The band gap, mean nearest-neighbour distance and density of 13 crystals of space group Pm-3m were calculated with r2SCAN+D3(BJ) in VASP and are listed below. The column of mean atomic mass is derived from the formula alone.

```
crystal   band gap (eV)  mean nearest-neighbour distance (Å)  density (g/cm³)  mean atomic mass (u)
CaB6                0.0                               1.8590            2.484                  15.0
Sr4Se3S             2.7                               3.0932            4.345                  77.4
Ba3PbO              0.0                               2.9562            6.480                 127.0
Li3AgBr4            1.8                               2.7793            4.335                  56.0
In                  0.0                               3.0204            6.920                 114.8
Al3InN4             2.8                               2.1174            5.505                  31.5
S                   0.0                               2.5543            3.195                  32.1
As                  0.0                               2.6880            6.406                  74.9
Se                  0.0                               2.7967            5.995                  79.0
Si                  0.0                               2.5082            2.956                  28.1
Sr4SeS3             2.8                               3.0368            3.896                  65.7
Ba4Te3S             2.0                               3.4450            4.895                 120.5
Na4BrCl3            5.8                               2.8219            2.570                  34.8
```

The mean nearest-neighbour distance tends to be larger where the mean atomic mass is higher. This does not hold for Ba3PbO and Sr4Se3S. The mean atomic mass of Ba3PbO, 127.0 u, exceeds the 77.4 u of Sr4Se3S, but the mean nearest-neighbour distance of Ba3PbO is smaller: 2.9562 Å against 3.0932 Å. Range of the mean nearest-neighbour distance: from 1.8590 Å for CaB6 to 3.4450 Å for Ba4Te3S.